The table below lists the calculated density and band gap of 11 crystals with the rock-salt structure, obtained with PBE+D4 in VASP 6.6.1.

| crystal | density (g/cm³) | band gap (eV) |
|---|---|---|
| BiTe | 8.51 | 0.00 |
| CdO | 8.01 | 0.00 |
| SnO | 6.85 | 1.05 |
| SnTe | 6.54 | 0.09 |
| TiC | 4.98 | 0.00 |
| NaI | 3.78 | 3.72 |
| RbCl | 2.77 | 4.95 |
| KBr | 2.74 | 4.45 |
| MgS | 2.72 | 2.82 |
| CaS | 2.64 | 2.32 |
| NaH | 1.45 | 3.85 |

If the rows are compared pairwise, the one with the larger band gap usually has the lower density. Compare RbCl with CaS. With 4.95 eV against 2.32 eV, RbCl has the larger band gap, and still its density is higher: 2.77 g/cm³ against 2.64 g/cm³.